**Calculated mean nearest-neighbour distance, formation energy and density of crystals of two elements**

I computed the mean nearest-neighbour distance, formation energy and density of 7 crystals of two elements at the LDA level with GPAW, and the table below summarizes the values.

```
crystal	mean nearest-neighbour distance (Å)	formation energy (eV/atom)	density (g/cm³)
Si5Pb (P-1)	2.3732	0.20	4.3
Nb3Cd (Pm-3n)	2.6670	0.13	9.3
Ge3P4 (P-43m)	2.3463	0.02	4.2
Al2W (P6_222)	2.6231	-0.02	8.9
GaTe (P-6m2)	2.5252	-0.31	5.7
GaRu (CsCl type)	2.5720	-0.32	10.8
AlSe (I4/mmm)	2.4688	-0.60	4.6
```

- The mean nearest-neighbour distance ranges from 2.3463 Å for Ge3P4 to 2.6670 Å for Nb3Cd.
- There is a general tendency for the density to be higher when the mean nearest-neighbour distance is larger.
- For Nb3Cd and GaRu, the trend is reversed: Nb3Cd has the larger mean nearest-neighbour distance of the two (2.6670 Å and 2.5720 Å), but the density of Nb3Cd (9.3 g/cm³) is lower than that of GaRu (10.8 g/cm³).